# Calculated electronic permittivity and mean nearest-neighbour distance for crystals of space group P4mm

PBE calculations in Quantum ESPRESSO 7.5 supply the electronic permittivity and mean nearest-neighbour distance for the 6 crystals of space group P4mm of this table.

```
crystal,electronic relative permittivity,mean nearest-neighbour distance (Å)
BaTiO3,5.798,2.09
HfPbO3,5.907,2.16
SrTiO3,5.916,2.07
PbZrO3,5.976,2.15
ZrTiPb2O6,6.094,2.04
PbTiO3,6.105,1.99
```

A higher electronic permittivity mostly goes with a smaller mean nearest-neighbour distance. One exception is HfPbO3. It has a higher electronic permittivity than BaTiO3, 5.907 against 5.798, but a larger mean nearest-neighbour distance, 2.16 Å against 2.09 Å. The mean nearest-neighbour distance ranges from 1.99 Å for PbTiO3 to 2.16 Å for HfPbO3.